We calculated the effective electron mass and minimum direct gap of 11 crystals of three elements. The method was rVV10, and the program was VASP. The crystal structures were relaxed beforehand with r2SCAN. The mean atomic mass in the table comes from the formula alone. No calculation was needed for it.

| crystal | structure | electron mass (mₑ) | minimum direct gap (eV) | mean atomic mass (u) |
|---|---|---|---|---|
| ZrHfO4 | Pc | 1.525 | 3.88 | 55.62 |
| Mg4As2Se | P-6m2 | 0.109 | 0.57 | 46.58 |
| Li7NbO6 | R3 | 2.538 | 4.07 | 16.96 |
| Ga2InP3 | I-4m2 | 0.082 | 1.01 | 57.86 |
| TiCdN2 | P3m1 | 0.273 | 0.64 | 47.07 |
| ZrHfO4 | I4_1/a | 0.874 | 4.39 | 55.62 |
| K2PtF4 | P4/mmm | 1.872 | 1.67 | 49.90 |
| TiZnN2 | P3m1 | 1.695 | 1.35 | 35.32 |
| TiNiGe | half-Heusler | 0.922 | 1.34 | 59.73 |
| Zn2SeS | P3m1 | 0.119 | 1.15 | 60.45 |
| Li7SbO6 | R3 | 0.652 | 3.95 | 19.02 |

Of all crystals listed, Li7NbO6 has the largest effective electron mass (2.538 mₑ). Ga2InP3 has the smallest effective electron mass (0.082 mₑ). Crystals with a larger minimum direct gap tend to have a larger effective electron mass. The trend is not strict. An example against the trend is ZrHfO4 (I4_1/a). Its minimum direct gap of 4.39 eV exceeds the 1.67 eV of K2PtF4. Its effective electron mass of 0.874 mₑ is nonetheless smaller than that of K2PtF4, which is 1.872 mₑ. The tendency also fails for Li7SbO6 compared with TiZnN2. The minimum direct gap is 3.95 eV for Li7SbO6 and 1.35 eV for TiZnN2, so Li7SbO6 has the larger minimum direct gap. The effective electron mass is 0.652 mₑ for Li7SbO6 and 1.695 mₑ for TiZnN2, so that of Li7SbO6 is smaller.